The table gives band gaps for 11 crystals with the half-Heusler structure, calculated with LDA in GPAW. Geometries come from an earlier relaxation with r2SCAN. Unlike the other columns, mean atomic mass follows from the formula alone.

```
crystal  mean atomic mass (u)  band gap (eV)
TaFeSb                    120          0.831
TiRhAs                     75          0.772
TiIrAs                    105          0.727
NbFeSb                     90          0.521
VCoSi                      46          0.515
VFeBi                     105          0.295
VFeSb                      76          0.289
ScNiSb                     75          0.267
ScAuSn                    120          0.159
ScCuSn                     76          0.000
HfIrAs                    149          0.000
```

The mean atomic mass and the band gap appear unrelated across this table. Mean band gap: 0.142 eV for the 3 crystals that contain scandium, 0.494 eV for the rest.

TiRhAs and VFeSb have nearly the same mean atomic mass (75 u and 76 u) but clearly different band gap: 0.772 eV against 0.289 eV. VFeSb 0.289 eV, NbFeSb 0.521 eV, TaFeSb 0.831 eV: with one element going down the group, the band gap increases each time.